## Calculated change in volume per atom, maximum gap near the Fermi level and distance to the site's neighbours for point defects in crystals that contain sulfur

Below are calculated values of the change in volume per atom, maximum gap near the Fermi level and distance to the site's neighbours for 10 point defects in crystals that contain sulfur, obtained with r2SCAN+rVV10 in the unnamed plane-wave code.

| crystal | crystal structure | defect | change in volume (%) | max. gap near the Fermi level (eV) | mean distance to neighbours (Å) |
|---|---|---|---|---|---|
| AlAgS2 | P3m1 | 5.56% Se | 0.9 | 2.24 | 2.479 |
| W2Se3S | Cm | 25% Nb | 0.6 | 0.96 | 2.548 |
| Pb4SeS3 | Cmmm | 6.25% Al, +1.5% biaxial strain in the (001) plane | -1.4 | 0.53 | 2.642 |
| SnS | Pnma | Be-doped, cell of 32 atoms | -0.6 | 1.04 | 2.038 |
| BaYCuS3 | Cmcm | Zn-doped, cell of 36 atoms | 0.5 | 1.43 | 2.338 |
| HfS2 | CdI2 type | Co-doped, cell of 27 atoms | -4.0 | 1.24 | 2.356 |
| PbS | rock salt | 3.7% Ir | -1.7 | 0.51 | 2.453 |
| In2S3 | R-3c | I-doped, cell of 30 atoms | 4.2 | 0.84 | 3.105 |
| FePS | P2_1/c | 12.5% Si | 0.9 | 0.25 | 2.299 |
| SnS2 | CdI2 type | 5.56% Si | -1.1 | 1.69 | 2.371 |

Across this set, knowing the change in volume per atom of a crystal says little about its distance to the site's neighbours. The distance to the site's neighbours is largest for I-doped In2S3 (3.105 Å) and smallest for Be-doped SnS (2.038 Å).